**Calculated band gaps for crystals that contain tellurium**

The table below lists the band gaps of 7 crystals that contain tellurium, calculated with PBE+D3(BJ) in Quantum ESPRESSO 7.5. Before these calculations, each structure was relaxed with r2SCAN. The mean atomic mass needs no calculation of this kind, since it is fixed by the formula of each crystal. PBE+D3(BJ) typically underestimates band gaps compared with measurement.

```
crystal	mean atomic mass (u)	band gap (eV)
BaNaLaTeO6 (F-43m)	52.28	2.9
Ag3Bi2SbTe6 (P-3m1)	135.74	0.0
BaLaAgTeO6 (F-43m)	60.77	0.4
Li2BiSbTe4 (Pmma)	106.88	0.0
ZnHg5Te6 (P31m)	152.83	0.0
BaLiLaTeO6 (F-43m)	50.68	3.2
ZnCd5Te6 (P31m)	116.09	0.7
```

The 3 crystals that contain lanthanum have a mean band gap of 2.2 eV, while the remaining ones average 0.2 eV. Crystals with a higher mean atomic mass tend to have a smaller band gap, though the trend is not strict. Compare ZnCd5Te6 with BaLaAgTeO6. The former has the higher mean atomic mass, 116.09 u against 60.77 u, but its band gap is larger, 0.7 eV against 0.4 eV.